Calculations with MACE-MPA-0 in MACE give the elastic constant C33, shear modulus, maximum zone-centre phonon frequency without LO shift and Debye temperature of 14 crystals that contain sodium. The table collects the results.

| crystal | C33 (GPa) | shear modulus (GPa) | max. phonon at Γ, no LO shift (cm⁻¹) | elastic Debye temperature (K) |
|---|---|---|---|---|
| Na3PH6O7 (R3) | 93 | 18.84 | 3148.3 | 456.4 |
| Na2MgSi2O6 (R-3) | 111 | 32.39 | 1019.7 | 494.6 |
| NaTaO3 (R3c) | 207 | 72.29 | 928.5 | 467.0 |
| NaLiTa2O6 (R32) | 256 | 85.79 | 919.5 | 511.8 |
| Na2TaNbO6 (P4/m) | 405 | 100.59 | 880.1 | 603.1 |
| NaTi2BiO6 (P4/mmm) | 314 | 84.38 | 774.6 | 549.4 |
| NaZr2BiO6 (R3) | 170 | 56.65 | 734.6 | 422.2 |
| NaNb2FeO6 (P4/mmm) | 363 | 77.28 | 666.6 | 579.8 |
| NaLaPb2O6 (P4/mmm) | 218 | 49.93 | 600.2 | 351.3 |
| NaLaSO (P4/nmm) | 100 | 30.19 | 483.9 | 321.8 |
| NaCdAgSiS4 (I-4) | 65 | 13.82 | 467.3 | 232.4 |
| NaLiNi4O6 (P-3m1) | 208 | 61.12 | 440.1 | 537.0 |
| NaCrS2 (R-3m) | 94 | 35.21 | 299.6 | 419.8 |
| Na5Sr2As3 (I4/mmm) | 39 | 14.38 | 183.6 | 236.7 |

Crystals with a higher elastic constant C33 tend to have a higher shear modulus as well. The rule is not strict. NaNb2FeO6 is an exception. Its elastic constant C33 is higher than that of NaLiTa2O6 (363 GPa against 256 GPa). Yet its shear modulus, 77.28 GPa, is lower than that of NaLiTa2O6, 85.79 GPa.

Consider the 11 crystals that contain oxygen. Their mean elastic constant C33 is 222 GPa. The remaining crystals average 66 GPa. The elastic constant C33 reaches its maximum for Na2TaNbO6 and its minimum for Na5Sr2As3. The two values are 405 GPa and 39 GPa.